The table lists the band gap, Young's modulus and mean nearest-neighbour distance of 12 crystals that contain antimony, calculated with PBE+D4 in CP2K.

| crystal | structure | band gap (eV) | Young's modulus (GPa) | mean nearest-neighbour distance (Å) |
|---|---|---|---|---|
| AlSb | zinc blende | 1.2 | 76.16 | 2.667 |
| Al6Sb2As3P | Cm | 1.2 | 96.21 | 2.455 |
| Al3SbAsP | Cm | 0.9 | 98.71 | 2.431 |
| Al2SbP | P-4m2 | 0.6 | 95.33 | 2.467 |
| Al2SbAs | R3m | 0.5 | 88.00 | 2.517 |
| Al3InSb2As2 | Amm2 | 0.4 | 78.85 | 2.561 |
| Al2SbAs | P3m1 | 0.3 | 85.29 | 2.519 |
| AlIn2Sb2P | P3m1 | 0.0 | 63.37 | 2.596 |
| In4SbAsP2 | P-4m2 | 0.0 | 65.30 | 2.624 |
| Al3BSb2As2 | Amm2 | 0.0 | 100.76 | 2.373 |
| BiSbSe3 | R3m | 0.0 | 66.49 | 2.878 |
| In3SbP2 | P3m1 | 0.0 | 63.50 | 2.602 |

The highest Young's modulus belongs to Al3BSb2As2 and the lowest Young's modulus to AlIn2Sb2P. Where the mean nearest-neighbour distance is larger, the Young's modulus is mostly lower.

AlSb and AlIn2Sb2P run against this: AlSb has the larger mean nearest-neighbour distance (2.667 Å against 2.596 Å), yet its Young's modulus is higher, 76.16 GPa against 63.37 GPa. Averaged over the 9 crystals that contain aluminium, the Young's modulus is 86.96 GPa. The remaining crystals average 65.10 GPa.